Table of calculated shear modulus, density and volume per atom: crystals that contain silicon

The values in this table come from LDA calculations in the unnamed plane-wave code and cover the shear modulus, density and volume per atom of 11 crystals that contain silicon.

| crystal | shear modulus (GPa) | density (g/cm³) | volume per atom (Å³) |
|---|---|---|---|
| Mg2Si (antifluorite) | 48 | 2.076 | 20.444 |
| Si11C (R3) | 70 | 2.518 | 17.641 |
| Si11Sn (R3) | 57 | 2.870 | 20.617 |
| MgSiN2 (R3m) | 86 | 3.164 | 10.549 |
| Si3Sn (P-4m2) | 48 | 3.702 | 22.760 |
| CoNi2RuSi8 (P2/m) | 65 | 5.346 | 12.995 |
| CoRu3Si8 (Pm-3m) | 36 | 5.812 | 13.972 |
| RuSi (P2_13) | 111 | 8.457 | 12.680 |
| ZnFe2Co4Si (P4/mmm) | 102 | 8.731 | 10.482 |
| RuSi (CsCl type) | 122 | 8.856 | 12.108 |
| WSi2 (I4/mmm) | 205 | 10.108 | 13.142 |

Where the shear modulus is higher, the density is mostly higher too. The tendency does not hold between Si11C and CoRu3Si8: the shear modulus is 70 GPa for Si11C and 36 GPa for CoRu3Si8, but the density is 2.518 g/cm³ for Si11C and 5.812 g/cm³ for CoRu3Si8, so Si11C has the lower density. Volumes from LDA tend to come out slightly below measured values, which makes the densities slightly too high.